# Crystals of space group Pmm2 that contain oxygen: density, volume per atom and formation energy

We calculated the density, volume per atom and formation energy of 9 crystals of space group Pmm2 that contain oxygen with PBEsol, using VASP. The results are summarized in the table. The mean atomic mass comes from the formula of each crystal rather than from the calculations.

```
crystal,mean atomic mass (u),density (g/cm³),volume per atom (Å³),formation energy (eV/atom)
YCuTeO,74,6.041,20.344,-1.48
NbPb2AsO6,68,7.815,14.411,-1.71
SrHf2SnO6,66,7.903,13.853,-3.04
BaZr2PbO6,62,7.081,14.610,-2.98
Ba2LaInCu2O7,59,6.759,14.503,-2.07
ZrHf2SnO8,58,8.682,11.076,-3.11
ScTaSn2O6,56,6.837,13.585,-2.40
BaSrZrTiO6,46,5.679,13.450,-3.31
LiZr2AlO6,31,4.061,12.771,-2.89
```

In most cases, a crystal whose formation energy is higher also has a larger volume per atom. One exception is NbPb2AsO6. Its formation energy of −1.71 eV/atom is higher than the −2.98 eV/atom of BaZr2PbO6, but its volume per atom, 14.411 Å³, is smaller than that of BaZr2PbO6, 14.610 Å³. Among these crystals, YCuTeO has the highest formation energy (−1.48 eV/atom) and BaSrZrTiO6 the lowest (−3.31 eV/atom). On average, the formation energy is −3.07 eV/atom for the 4 crystals that contain zirconium, and −2.14 eV/atom for the rest.